The following table contains calculated values: the density of states near the Fermi level and mean nearest-neighbour distance of 12 single layers, obtained with revPBE in SIESTA 5.4.2.

| crystal | DOS within 0.2 eV of the Fermi level (states/eV per atom) | mean nearest-neighbour distance (Å) |
|---|---|---|
| ZrSnSe4 | 0.23 | 2.75 |
| HfSnTe2Se2 | 0.28 | 2.79 |
| ZrSnTe4 | 0.36 | 2.96 |
| HfPbTe2Se2 | 0.43 | 2.80 |
| HfWTe2Se2 | 0.62 | 2.69 |
| CoTe2 | 0.83 | 2.60 |
| VBrO | 0.83 | 2.17 |
| TaO2 | 0.89 | 2.09 |
| CoSe2 | 1.09 | 2.43 |
| CoS2 | 1.09 | 2.28 |
| NbSeO | 1.22 | 2.29 |
| NbSO | 1.22 | 2.24 |

The mean nearest-neighbour distance ranges from 2.09 Å for TaO2 to 2.96 Å for ZrSnTe4. In general, a larger mean nearest-neighbour distance goes together with a lower density of states near the Fermi level.

NbSeO and TaO2 form an exception: with mean nearest-neighbour distance values of 2.29 Å and 2.09 Å, the density of states near the Fermi level of NbSeO (1.22 states/eV per atom) is higher than that of TaO2 (0.89 states/eV per atom). The tendency is also not followed by CoSe2 and VBrO. In this pair it is CoSe2 that has the larger mean nearest-neighbour distance, at 2.43 Å compared with 2.17 Å for VBrO. Its density of states near the Fermi level, however, is higher, amounting to 1.09 states/eV per atom as against 0.83 states/eV per atom.